Calculated band gaps of crystals of space group I-4 that contain sulfur

Runs with PBE in GPAW give the band gaps of 10 crystals of space group I-4 that contain sulfur shown below. These calculations use structures relaxed earlier with PBEsol. The calculations do not produce the mean atomic mass. The formula determines it. Measured band gaps are usually larger than those calculated with PBE. The calculations say nothing about whether all these crystals can be made, and some of them are known only on paper.

```
crystal    mean atomic mass (u)  band gap (eV)
MgSO4                     20.06          5.607
CdSO4                     34.74          3.678
Li2AlInS4                 35.49          2.992
SiGeS4                    38.16          2.325
ZnCu2SiS4                 43.60          1.596
SiSnS4                    45.84          2.203
CsZnPS4                   51.07          2.616
Cu2ZnSnS4                 54.93          0.180
SiPbS4                    60.59          0.859
Ga2HgS4                   66.90          1.777
```

At the top in band gap stands MgSO4 with 5.607 eV, at the bottom Cu2ZnSnS4 with 0.180 eV. Across the table, mean atomic masses and band gaps mostly move in opposite directions. Not every pair follows the rule. The mean atomic mass of CsZnPS4 is higher than that of ZnCu2SiS4, 51.07 u against 43.60 u, yet its band gap, 2.616 eV, is larger than that of ZnCu2SiS4, 1.596 eV. Compare also Ga2HgS4 with Cu2ZnSnS4: the higher mean atomic mass belongs to Ga2HgS4 at 66.90 u, against 54.93 u for Cu2ZnSnS4, yet Ga2HgS4 has the larger band gap, 1.777 eV against 0.180 eV. The mean band gap is 1.464 eV for the 3 crystals that contain zinc and 2.777 eV for all others.